For 10 crystals of three elements, the band gaps were calculated with HSE06@PBE using GPAW, and the results are given in the following table. Relaxation of the crystal structures had been carried out beforehand with PBEsol. The column of mean atomic mass followed from the formula alone and was not part of the calculated results.

```
crystal           band gap (eV)  mean atomic mass (u)
Al7GaN8 (Cm)               5.19                  23.2
Lu2MgS4 (I-42d)            3.43                  71.8
RbLiS (P4/nmm)             3.99                  41.5
MgCd2Te3 (Imm2)            2.02                 105.3
TaAlO4 (Cmc2_1)            5.09                  45.3
Al2InF9 (P4/mmm)           6.82                  28.3
SrZrO3 (Cmcm)              5.46                  45.4
CsK3Se6 (Cm)               1.44                  72.4
TaNbSe5 (P2/m)             0.69                  95.5
RbAg2I3 (Cmcm)             3.18                 113.7
```

On the whole, where the band gap was larger, the mean atomic mass was lower. One exception was SrZrO3, whose band gap of 5.46 eV was larger than the 3.99 eV of RbLiS, while its mean atomic mass, 45.4 u, was higher than that of RbLiS, 41.5 u.

Another such case was found for RbAg2I3 and CsK3Se6. Of the two, RbAg2I3 had the larger band gap, at 3.18 eV compared with 1.44 eV for CsK3Se6, but its mean atomic mass was higher, at 113.7 u against 72.4 u. The band gap ranged from 0.69 eV for TaNbSe5 to 6.82 eV for Al2InF9. For the 3 crystals in the table that contain aluminium, the band gap averaged 5.70 eV. The remaining crystals averaged 2.89 eV.